We use PySCF 2.15.1 with PBE to calculate the maximum atomic spin moments of 7 crystals that contain neodymium. The table shows the results. For the geometry, we rely on a prior relaxation with PBEsol. The mean atomic mass does not come from the calculations. It follows directly from the chemical formula.

| crystal | structure | max. spin moment of an atom (μB) | mean atomic mass (u) |
|---|---|---|---|
| NdCd | CsCl type | 3.796 | 128.32 |
| NdAuPb | P6_3/mmc | 3.709 | 182.80 |
| NdAuSn | P6_3mc | 3.576 | 153.31 |
| LaNdS2 | P4/mmm | 3.562 | 86.82 |
| NdS | rock salt | 3.546 | 88.15 |
| NdAlAu | P6_3/mmc | 3.519 | 122.73 |
| NdAuPb | P6_3mc | 3.502 | 182.80 |

Sorting the crystals by mean atomic mass does not bring the maximum atomic spin moment into any clear order. Of all the crystals here, NdCd shows the largest maximum atomic spin moment, at 3.796 μB, while NdAuPb (P6_3mc) shows the smallest maximum atomic spin moment, at 3.502 μB.